In the table that follows, 11 crystals that contain silicon are listed together with their band gaps, as calculated with PBE0@PBE in GPAW. All calculations were performed on structures that had been relaxed with PBEsol beforehand. It should be borne in mind that the mean atomic mass is determined by the chemical formula alone and was not calculated.

| crystal | mean atomic mass (u) | band gap (eV) |
|---|---|---|
| SiO2 (Ima2) | 20 | 8.202 |
| Li2CdSiO4 (Pmm2) | 27 | 3.967 |
| Si3SnO8 (C2) | 28 | 6.205 |
| ZrSi2GeO8 (P3m1) | 29 | 6.699 |
| ZrSiO4 (I4_1/amd) | 31 | 7.639 |
| Ge2SiN4 (R3m) | 33 | 3.890 |
| Si5PbC6 (P31m) | 35 | 3.738 |
| Si7Sn (Cm) | 39 | 1.455 |
| SiGe (C2/c) | 50 | 1.643 |
| SiGePbN4 (Pm) | 52 | 2.269 |
| Hf5SiN8 (F-43m) | 74 | 2.855 |

The band gap ranges from 1.455 eV for Si7Sn to 8.202 eV for SiO2. In general, a larger band gap is accompanied by a lower mean atomic mass, although the relation is not strict. An exception is provided by ZrSiO4 and Li2CdSiO4. The band gap is larger for ZrSiO4, at 7.639 eV compared with 3.967 eV, yet the mean atomic mass of ZrSiO4 is higher, at 31 u compared with 27 u. Another deviation is observed for Hf5SiN8 and Si7Sn. Of the two, the larger band gap belongs to Hf5SiN8, at 2.855 eV against 1.455 eV, whereas the mean atomic mass of Hf5SiN8 is higher, at 74 u against 39 u. Averaged over the 5 crystals that contain oxygen, the band gap amounts to 6.542 eV. For the rest of the table the corresponding mean is 2.642 eV.